The following table gives calculated values for the longitudinal speed of sound, transverse speed of sound and elastic constant C33 of 18 crystals that contain oxygen. The calculations were carried out in SevenNet with SevenNet-l3i5+D3(BJ).

| crystal | structure | longitudinal speed of sound (km/s) | transverse speed of sound (km/s) | C33 (GPa) |
|---|---|---|---|---|
| LaAgSeO | P3m1 | 3.632 | 1.4 | 128 |
| Sr2Ca2BiSbO | I4mm | 3.815 | 2.0 | 72 |
| BaGaBCl2O3 | P6_3/m | 4.053 | 2.1 | 29 |
| Zn2AlAgO4 | I-42m | 5.361 | 2.2 | 123 |
| BaGaBH2O3 | P6_3/m | 4.799 | 2.3 | 97 |
| NaBiO3 | R-3c | 4.756 | 2.4 | 135 |
| AlInCdO4 | R3m | 5.798 | 2.4 | 290 |
| LiAsO3 | R-3c | 4.363 | 2.4 | 78 |
| Y3SbO6 | R3 | 5.282 | 2.7 | 104 |
| SiGeSn2O8 | I-4 | 6.241 | 2.8 | 197 |
| Zn4SiGeO8 | I-4 | 6.041 | 2.9 | 166 |
| ScIn3O6 | R3 | 6.224 | 3.1 | 209 |
| Zn2AlIn3O8 | R-3m | 6.279 | 3.2 | 264 |
| Ba2Zr2Ti3O12 | R-3 | 6.034 | 3.3 | 132 |
| RbHf2AlO6 | P4/mmm | 6.345 | 3.6 | 383 |
| AlNO4 | P3_221 | 6.633 | 3.6 | 173 |
| Li2MgSb2O7 | I4/mmm | 6.537 | 3.8 | 111 |
| Zr2SiGeO8 | I-4m2 | 8.065 | 4.1 | 428 |

Of the crystals in the table, Zr2SiGeO8 has the highest elastic constant C33, 428 GPa, and BaGaBCl2O3 has the lowest, 29 GPa. There is a general tendency for the longitudinal speed of sound to be higher where the elastic constant C33 is higher. The tendency does not hold for every pair. Compare AlInCdO4 and Li2MgSb2O7: AlInCdO4 has the higher elastic constant C33 (290 GPa against 111 GPa), while its longitudinal speed of sound is lower (5.798 km/s against 6.537 km/s). Of the crystals in the table, 3 contain germanium. Their mean elastic constant C33 is 264 GPa, whereas the remaining crystals have a mean of 155 GPa.